### Computed density of states near the Fermi level and Fermi velocity for a set of crystals of space group Pmmm

The density of states near the Fermi level and Fermi velocity shown for these 11 crystals of space group Pmmm are calculated values, obtained with LDA in GPAW. These calculations start from structures that had already been relaxed with r2SCAN. The mean atomic mass is not a calculated result. It follows directly from the chemical formula.

| crystal | mean atomic mass (u) | DOS within 0.2 eV of the Fermi level (states/eV per atom) | mean Fermi velocity (×10⁵ m/s) |
|---|---|---|---|
| ZrTiSiGe | 60.0 | 0.554 | 3.6 |
| Ta2SiGe | 115.7 | 0.432 | 7.9 |
| NiPtIr2 | 159.6 | 1.312 | 3.0 |
| NbAlCuRu | 71.1 | 0.523 | 5.1 |
| AlCuAgPt | 98.4 | 0.370 | 7.2 |
| ZrTaSiGe | 93.2 | 0.509 | 5.8 |
| NiPtRu2 | 114.0 | 1.462 | 2.9 |
| Ta2AlCu | 113.1 | 0.547 | 4.0 |
| TaNbW2 | 160.4 | 0.711 | 6.6 |
| Ti2SiGe | 49.1 | 0.615 | 3.5 |
| Nb2AlCu | 69.1 | 0.648 | 3.9 |

Across the table, Fermi velocities run from 2.9 ×10⁵ m/s for NiPtRu2 to 7.9 ×10⁵ m/s for Ta2SiGe. Crystals with a higher Fermi velocity tend to have a lower density of states near the Fermi level. The rule does not hold for every pair. TaNbW2 has a higher Fermi velocity than ZrTiSiGe (6.6 ×10⁵ m/s against 3.6 ×10⁵ m/s), yet a higher density of states near the Fermi level (0.711 states/eV per atom against 0.554 states/eV per atom). A calculation can describe a crystal without showing that it can be made. Some of the crystals here exist only on paper.